### Point defects in crystals that contain phosphorus: density of states near the Fermi level and defect formation energy

11 point defects in crystals that contain phosphorus were calculated with PBEsol in VASP. The table gives their density of states near the Fermi level and defect formation energy.

```
crystal    crystal structure                                                                         defect  DOS within 0.4 eV of the Fermi level (states/eV per atom)  defect formation energy (eV)
Al6PN5                  P3m1                                      N vacancy (site 1 of 5), cell of 35 atoms                                                        0.2                           5.4
Ta2AsP                 P-6m2                                                   Ta vacancy, cell of 35 atoms                                                        0.4                           4.2
Li2Fe2AsP               P4mm                                            Fe-on-As antisite, cell of 24 atoms                                                        0.6                           3.6
ScP                rock salt                                                    P vacancy, cell of 31 atoms                                                        0.3                           2.9
Al3SbPN                   Cm                                                    P vacancy, cell of 35 atoms                                                        0.2                           2.5
SrSnP                 P4/nmm                                              Sn interstitial, cell of 25 atoms                                                        0.2                           1.5
NiMoP2                 P-3m1  Ni-on-Mo antisite, +0.8% biaxial strain in the (0001) plane, cell of 36 atoms                                                        0.3                           1.2
InB2AsP2               I-4m2                                              Li interstitial, cell of 31 atoms                                                        0.1                           0.9
CaZnNiP2               I-4m2                                               H interstitial, cell of 26 atoms                                                        0.3                           0.7
NiPdP                  P-62m                                            Ni-on-Pd antisite, cell of 27 atoms                                                        0.5                           0.0
BaRh2AsP                I4mm                                             P-on-As antisite, cell of 25 atoms                                                        0.6                          -0.4
```

Of all entries, the N vacancy in Al6PN5 reaches the highest defect formation energy (5.4 eV), while the P-on-As antisite in BaRh2AsP has the lowest (-0.4 eV). Defect formation energy and density of states near the Fermi level look unrelated across these entries. Mean defect formation energy: 0.6 eV for the 3 entries that contain nickel, 2.6 eV for the rest. The defects carry no charge. Each energy assumes atoms are exchanged with the pure elements.